Table of formation energy, mean nearest-neighbour distance and band gap for crystals that contain oxygen

This table records the formation energy, mean nearest-neighbour distance and band gap calculated for 17 crystals that contain oxygen. The unnamed code was used with HSE06 throughout.

```
crystal      structure  formation energy (eV/atom)  mean nearest-neighbour distance (Å)  band gap (eV)
HfO2            P2_1/c                      -3.638                               2.0755           5.72
Y2O3              Pnma                      -3.614                               2.2575           4.32
Ba2LaTaO6          R-3                      -3.193                               2.1791           5.19
LuVO4         I4_1/amd                      -3.112                               1.7889           4.59
Ti3SnO8           Immm                      -2.789                               1.9531           3.44
CaMoO4          I4_1/a                      -2.548                               1.8789           5.07
Ba2AlGa3O8          P3                      -2.510                               1.9479           5.01
AlWO4             Cmmm                      -2.458                               1.8951           0.00
LiTaNbAgO6          R3                      -2.346                               1.9690           3.85
TiSn3O8           Immm                      -2.037                               1.9964           3.83
Ca4As2O         I4/mmm                      -1.825                               2.5738           1.96
Ti3PO2           P-3m1                      -1.798                               2.1968           0.00
BaSrCa2Sb2O       Imm2                      -1.712                               2.7986           1.35
Al3Si5N9O         Pbcm                      -1.138                               1.7222           2.56
CdO                R3m                      -1.023                               2.1941           1.07
K5Li3O4          P-43m                      -0.971                               2.5492           3.46
CrWPO           P4/nmm                      -0.925                               2.2128           0.00
```

Of the crystals in the table, CrWPO had the highest formation energy, at -0.925 eV/atom, and HfO2 the lowest, at -3.638 eV/atom. Crystals with a larger band gap mostly had a lower formation energy. The tendency did not hold for K5Li3O4 and AlWO4. K5Li3O4 had a band gap of 3.46 eV and a formation energy of -0.971 eV/atom, while AlWO4 had 0.00 eV and -2.458 eV/atom, so the larger band gap came with the higher formation energy. The band gap of Ti3SnO8, 3.44 eV, was close to that of K5Li3O4, 3.46 eV. Their formation energies differed clearly, however: -2.789 eV/atom against -0.971 eV/atom. Whether every crystal listed can actually be made was not shown by these calculations. Some exist only on paper.